### Exercise: elastic constant C33, Poisson's ratio and transverse speed of sound for a set of crystals that contain tantalum

The values in the table were not taken from experiment but calculated with MACE-MPA-0 in MACE: they gave the elastic constant C33, Poisson's ratio and transverse speed of sound of 12 crystals that contain tantalum.

```
crystal,C33 (GPa),Poisson's ratio,transverse speed of sound (km/s)
TaAl3 (I4/mmm),347.64,0.2109,4.02
K2TaSbO6 (P4/mmm),356.61,0.2161,4.25
NaTaO2 (P6_3/mmc),288.06,0.2417,3.46
TaVC2 (P4/mmm),691.00,0.2584,4.29
TaW2MoN4 (P-3m1),793.26,0.3097,3.60
TaMo2N3 (P-62m),843.11,0.3155,3.91
YTaSiGeO8 (I-4m2),454.62,0.3276,3.47
Ta3Nb3V2N8 (P3m1),652.74,0.3303,3.46
TaMo2 (CdI2 type),377.09,0.3488,2.82
ZrTaC (P3m1),273.26,0.3599,2.17
TiTaW2 (P4/mmm),300.50,0.3600,2.05
LuTaO4 (I-4m2),207.21,0.3692,2.46
```

Of all entries, TaVC2 had the highest transverse speed of sound (4.29 km/s) and TiTaW2 the lowest transverse speed of sound (2.05 km/s). The table showed a tendency for the transverse speed of sound to be lower in crystals whose Poisson's ratio was higher.

This did not hold for TaMo2N3 and NaTaO2. Although the Poisson's ratio was higher for TaMo2N3 (0.3155) than for NaTaO2 (0.2417), the transverse speed of sound of TaMo2N3 (3.91 km/s) was higher than that of NaTaO2 (3.46 km/s). Likewise, TaVC2 did not follow the pattern. Its Poisson's ratio was 0.2584, higher than the 0.2109 of TaAl3, while its transverse speed of sound was 4.29 km/s and thus higher than the 4.02 km/s found for TaAl3.